For 15 crystals that contain copper, the density and volume per atom listed here come from calculations with r2SCAN, carried out in VASP. One column stands apart: the mean atomic mass is read off the formula, not obtained from the calculations.

```
crystal     structure  mean atomic mass (u)  density (g/cm³)  volume per atom (Å³)
CdCu2GeTe4         P1                 102.8             5.89                  29.0
Cu2HgSiTe4       Ama2                 108.3             6.39                  28.1
ZrCuAgHgS4        I-4                  73.9             5.35                  22.9
Mg2ScCuS4        Pmm2                  35.7             2.71                  21.9
In3Cu3Sn2        P4mm                  96.6             8.03                  20.0
Cu3SbS4         I-42m                  55.1             4.72                  19.4
Cd2Cu2N        P4/mmm                  73.2             7.74                  15.7
Al3Cu2Ag         Fmm2                  52.7             5.93                  14.7
MgCu2        I4_1/amd                  50.5             5.97                  14.0
Cu5Ag3           P2/m                  80.2             9.64                  13.8
TiAlCoCu         Pmm2                  49.3             6.32                  13.0
Zn3Cu2O5         Imm2                  40.3             5.74                  11.7
Mg2Cu3O5         Imm2                  31.9             4.64                  11.4
CuF          wurtzite                  41.3             6.05                  11.3
Mg2ZnCuO4      P4/mmm                  30.2             5.35                   9.4
```

The largest volume per atom in the table belongs to CdCu2GeTe4, at 29.0 Å³, while Mg2ZnCuO4 sits at the other end with 9.4 Å³. There is a general trend linking the two properties. Crystals whose mean atomic mass is higher mostly have a volume per atom that is larger too.

The comparison between Cu5Ag3 and Mg2ScCuS4 breaks the pattern. The mean atomic mass is 80.2 u for Cu5Ag3 and 35.7 u for Mg2ScCuS4, but the volume per atom of Cu5Ag3, 13.8 Å³, is smaller than the 21.9 Å³ found for Mg2ScCuS4. Averaged over the 3 crystals that contain oxygen, the volume per atom comes to 10.8 Å³. The remaining crystals average 18.6 Å³.